**Table of density of states near the Fermi level and mean nearest-neighbour distance for crystals of space group R3m**

For 12 crystals of space group R3m, the density of states near the Fermi level and mean nearest-neighbour distance were calculated with PBEsol using VASP, and the results are collected below. The column for the mean atomic mass is taken from the formula rather than from the calculations. These results do not settle whether each crystal can be made in practice, and some of the crystals are purely hypothetical.

| crystal | mean atomic mass (u) | DOS within 0.2 eV of the Fermi level (states/eV per atom) | mean nearest-neighbour distance (Å) |
|---|---|---|---|
| CdSnPbTe4 | 136 | 0.6 | 3.0263 |
| LaLuBiAs | 149 | 0.2 | 2.9698 |
| BaZrPCl | 74 | 0.4 | 2.7505 |
| Ga2In3Sb5 | 109 | 0.0 | 2.7186 |
| Li2Ga2CdSn | 64 | 0.4 | 2.7097 |
| Ga2In2Sb3P | 96 | 0.1 | 2.6227 |
| TiAl3Ni3Mo | 50 | 0.5 | 2.4621 |
| Fe2Co2Ni | 58 | 1.1 | 2.4465 |
| Si4Ge5Sn | 59 | 0.1 | 2.4143 |
| ZnPtAs2 | 103 | 0.5 | 2.3960 |
| Sc2Hf3BC4 | 68 | 0.4 | 2.2944 |
| HfTi3C3N | 47 | 0.2 | 2.1607 |

Crystals with a higher mean atomic mass mostly have a larger mean nearest-neighbour distance as well. ZnPtAs2 and Li2Ga2CdSn go against this: ZnPtAs2 has a mean atomic mass of 103 u and Li2Ga2CdSn one of 64 u, but the mean nearest-neighbour distance is 2.3960 Å for ZnPtAs2 and 2.7097 Å for Li2Ga2CdSn, so that of ZnPtAs2 is smaller. The largest mean nearest-neighbour distance belongs to CdSnPbTe4, and the smallest to HfTi3C3N.